For 11 crystals of space group P-42m, the lattice parameter a, density and formation energy were calculated with PBEsol in Quantum ESPRESSO 7.5. The results are given below.

| crystal | a (Å) | density (g/cm³) | formation energy (eV/atom) |
|---|---|---|---|
| Au8SO3 | 4.7756 | 12.299 | 0.111 |
| Ag8SO3 | 4.7083 | 6.857 | -0.028 |
| Cu8SO3 | 4.3117 | 5.869 | -0.297 |
| AlGa2SbN4 | 4.6954 | 5.580 | -0.254 |
| In5CuSe8 | 5.7592 | 5.557 | -0.467 |
| AlGaIn2Sb4 | 6.3179 | 5.337 | -0.083 |
| Ga4SbAs2P | 5.7224 | 5.160 | -0.251 |
| BaCa3Zr4O12 | 5.6879 | 5.044 | -3.339 |
| Y2ScAlN4 | 4.9725 | 4.271 | -1.451 |
| LiTaCu2S4 | 5.4305 | 4.184 | -0.810 |
| Li2NbAgS4 | 6.0557 | 2.672 | -0.924 |

The formation energy mostly increases along with the density, with some exceptions. Compare Cu8SO3 and AlGaIn2Sb4: the density is 5.869 g/cm³ for Cu8SO3 and 5.337 g/cm³ for AlGaIn2Sb4, so Cu8SO3 has the higher density. Its formation energy is nevertheless lower, at -0.297 eV/atom against -0.083 eV/atom. Au8SO3 shows the highest formation energy in the table (0.111 eV/atom). The lowest formation energy belongs to BaCa3Zr4O12 (-3.339 eV/atom).